## Point defects in crystals that contain carbon, computed maximum atomic spin moment and gap between filled and empty levels

The following table contains the maximum atomic spin moment and gap between filled and empty levels of 10 point defects in crystals that contain carbon. All values are calculated, using LDA in CP2K 2026.2. The crystal structures were relaxed beforehand with PBE.

```
crystal,crystal structure,defect,max. spin moment of an atom (μB),gap between filled and empty levels (eV)
Si2GeC3,P3m1,"Ge vacancy, cell of 23 atoms",0.075,0.000
CoCO3,R-3c,25% Cu,0.000,0.000
ScAlCS,Pmm2,"Sc vacancy, cell of 31 atoms",0.399,0.000
Si3Ge2C,P3m1,"Ge vacancy (site 1 of 4), cell of 35 atoms",0.000,0.000
Si3GePb3C5,P3m1,"Si vacancy (site 3 of 3), cell of 35 atoms",0.000,0.000
Al6C3N2,R-3m,"C vacancy (4-fold site), cell of 32 atoms",0.000,0.023
Si5SnC6,P3m1,"C interstitial, cell of 37 atoms",0.697,0.068
MgCO3,R-3c,12.5% B,0.274,0.161
GeC7,P-43m,"H interstitial, cell of 65 atoms",0.593,0.451
Mg2Se3C2O3,C2,"F-doped, cell of 30 atoms",0.738,0.587
```

Averaged over the 4 crystals that contain silicon, the gap between filled and empty levels is 0.017 eV. For the others the average is 0.204 eV. There is a general tendency for the gap between filled and empty levels to be larger in crystals whose maximum atomic spin moment is larger. Comparing the Sc vacancy in ScAlCS with the C vacancy in Al6C3N2 gives a counterexample. The maximum atomic spin moment is larger for the Sc vacancy in ScAlCS (0.399 μB against 0.000 μB), while the gap between filled and empty levels is smaller (0.000 eV against 0.023 eV).